Elastic constant C44 and longitudinal speed of sound for crystals that contain selenium

Below are the elastic constant C44 and longitudinal speed of sound of 8 crystals that contain selenium. These were computed, not measured. We used r2SCAN+D3(BJ) as run in VASP.

```
crystal	C44 (GPa)	longitudinal speed of sound (km/s)
CdSe (NiAs type)	9	3.692
CdSe (wurtzite)	12	3.624
Hg2SeS (P-4m2)	14	3.057
HgCdSe2 (P-4m2)	21	3.258
SrSe (rock salt)	23	4.399
Cd2SeS (P-4m2)	23	3.912
Mg2SeS (P-4m2)	29	5.488
RuSe2 (Pa-3)	87	6.031
```

The elastic constant C44 was highest for RuSe2 (87 GPa) and lowest for CdSe (NiAs type) (9 GPa). Elastic constant C44 and longitudinal speed of sound tended to rise together. A higher elastic constant C44 usually came with a higher longitudinal speed of sound.

The tendency failed for Hg2SeS and CdSe (NiAs type). Hg2SeS had a higher elastic constant C44 (14 GPa against 9 GPa). But its longitudinal speed of sound of 3.057 km/s was lower than the 3.692 km/s of CdSe (NiAs type). The 4 crystals that contain cadmium had a mean elastic constant C44 of 16 GPa. The others averaged 38 GPa.